Below are the calculated net spin moments per atom of 13 crystals of space group Fm-3m. The calculations used HSE06 as implemented in the unnamed code. The calculations start from structures that had previously been relaxed with PBE. The mean atomic mass depends only on the formula of a crystal and is therefore not part of the calculated results.

| crystal | mean atomic mass (u) | net moment per atom (μB) |
|---|---|---|
| ZrCoF6 | 33.0 | 0.375 |
| Lu2ZrCoO6 | 59.6 | 0.090 |
| CoCu3 | 62.4 | 0.474 |
| Ba2NbRuO6 | 56.5 | 0.100 |
| La2ZrCoO6 | 52.4 | 0.300 |
| Cs2CdMoF6 | 58.8 | 0.217 |
| Ba2NaRuO6 | 49.5 | 0.100 |
| BaCaRu2O6 | 47.6 | 0.434 |
| CaLaRu2O6 | 47.7 | 0.300 |
| TiRuPb2O6 | 65.9 | 0.200 |
| AlFe6BiN2 | 59.9 | 1.455 |
| Ba2NaOsO6 | 58.4 | 0.100 |
| MnHg2ReO6 | 73.8 | 0.403 |

No clear connection between mean atomic mass and net spin moment per atom can be seen among these crystals. Among these crystals, AlFe6BiN2 has the largest net spin moment per atom, 1.455 μB, and Lu2ZrCoO6 has the smallest, 0.090 μB.